Fermi velocity and density of states near the Fermi level for a set of crystals that contain gallium

The table below lists the Fermi velocity and density of states near the Fermi level of 6 crystals that contain gallium, calculated with LDA in CP2K. The relaxation of the structures was done separately, with PBE, before these calculations. I added the mean atomic mass for comparison. It comes from the formula, not from the calculations.

| crystal | mean Fermi velocity (×10⁵ m/s) | DOS within 0.2 eV of the Fermi level (states/eV per atom) | mean atomic mass (u) |
|---|---|---|---|
| GaInP2 (R-3m) | 7.0 | 0.557 | 61.6 |
| Ga2CoAg (Amm2) | 5.4 | 0.492 | 76.6 |
| V3Ga (Cmmm) | 2.8 | 1.180 | 55.6 |
| VGaGeC (P3m1) | 2.8 | 0.643 | 51.3 |
| VGaSiC (P3m1) | 2.6 | 0.654 | 40.2 |
| VGaSnC (P3m1) | 2.5 | 0.631 | 62.8 |

As a rule, a higher density of states near the Fermi level goes with a lower mean atomic mass in this table, with some exceptions. This does not hold for V3Ga and VGaGeC. Although V3Ga has a higher density of states near the Fermi level, 1.180 states/eV per atom against 0.643 states/eV per atom, its mean atomic mass of 55.6 u is higher than the 51.3 u of VGaGeC. Of all the crystals here, V3Ga has the highest density of states near the Fermi level (1.180 states/eV per atom), while Ga2CoAg has the lowest (0.492 states/eV per atom). In the series VGaSiC 0.654 states/eV per atom, VGaGeC 0.643 states/eV per atom, VGaSnC 0.631 states/eV per atom, only one element changes, moving down a group of the periodic table, and the density of states near the Fermi level falls at every step.